**Computed mean nearest-neighbour distance, density and formation energy of selected crystals that contain tellurium**

The table below lists the mean nearest-neighbour distance, density and formation energy of 10 crystals that contain tellurium, calculated with rev-vdW-DF2 in VASP 6.6.1. No calculation was needed for the mean atomic mass, which is obtained from the formula.

```
crystal     structure  mean nearest-neighbour distance (Å)  density (g/cm³)  formation energy (eV/atom)  mean atomic mass (u)
VPt2Te3Se3       P3m1                                 2.61             8.48                      −0.383                117.87
Hf3Te2Se4       P-3m1                                 2.72             7.69                      −1.164                122.95
Hf2MoTe3S3         Cm                                 2.59             7.24                      −0.943                103.55
GeSb2Te3Se         Pm                                 2.93             6.17                      −0.142                111.13
Ge2Sb2Te5         R3m                                 2.95             6.16                      −0.101                114.09
Sb4Te3Se3        P2/m                                 2.90             6.12                      −0.185                110.68
InTe             R-3m                                 2.84             5.54                      −0.283                121.21
GaTe              R3m                                 2.57             5.34                      −0.324                 98.66
In4Te2SeS          Cm                                 2.72             5.33                      −0.385                103.19
ZrTeS2             Pm                                 2.54             5.02                      −1.107                 70.74
```

At the top of the range for mean nearest-neighbour distance is Ge2Sb2Te5, with 2.95 Å. At the bottom is ZrTeS2, with 2.54 Å. The formation energy and the mean nearest-neighbour distance broadly move together. A crystal with a higher formation energy will usually have a larger mean nearest-neighbour distance, though not always. Compare GaTe with Hf3Te2Se4: GaTe has the higher formation energy (−0.324 eV/atom against −1.164 eV/atom) but the smaller mean nearest-neighbour distance (2.57 Å against 2.72 Å).